Crystals of three elements: volume per atom, elastic constant C13, elastic constant C12 and elastic constant C11

The table below lists the volume per atom, elastic constant C13, elastic constant C12 and elastic constant C11 of 6 crystals of three elements, all calculated with PW91 in VASP 6.6.1.

| crystal | volume per atom (Å³) | C13 (GPa) | C12 (GPa) | C11 (GPa) |
|---|---|---|---|---|
| AlB2N3 (I-4m2) | 7.39 | 163.1 | 40.11 | 651.7 |
| HfSiC2 (P-4m2) | 13.25 | 122.5 | 58.91 | 310.2 |
| ScInN2 (P4/mmm) | 12.33 | 121.5 | 68.04 | 357.9 |
| ScInSe3 (P6_3/mmc) | 27.41 | 26.1 | 66.94 | 75.6 |
| Mg2AsH (P4/mmm) | 16.46 | 16.7 | 46.15 | 111.5 |
| SnPbTe2 (P4/mmm) | 34.17 | 4.9 | 43.47 | 74.3 |

Without a single exception, ranking the crystals by volume per atom turns the ranking by elastic constant C11 upside down. The volume per atom ranges from 7.39 Å³ for AlB2N3 up to 34.17 Å³ for SnPbTe2.